The table lists minimum optical phonon frequency and lattice parameter a for 6 crystals of space group P4_2/mnm that contain oxygen. All values were obtained from PBE calculations in CP2K.

| crystal | min. optical phonon at Γ (cm⁻¹) | a (Å) |
|---|---|---|
| SiO2 | 214 | 4.23 |
| GeO2 | 191 | 4.51 |
| TiO2 | -101 | 4.65 |
| NbO2 | 110 | 4.97 |
| ZnO | 45 | 5.63 |
| CdO | 33 | 6.26 |

Across the set, lattice parameter a spans 4.23 Å (SiO2) to 6.26 Å (CdO). In general, lattice parameter a falls as minimum optical phonon frequency rises in this set. An exception is ZnO, whose minimum optical phonon frequency of 45 cm⁻¹ exceeds that of TiO2 (-101 cm⁻¹), yet whose lattice parameter a (5.63 Å) is larger than that of TiO2 (4.65 Å). Imaginary phonon frequencies appear in the table with a negative sign, and they mark the structure as not stable in this form.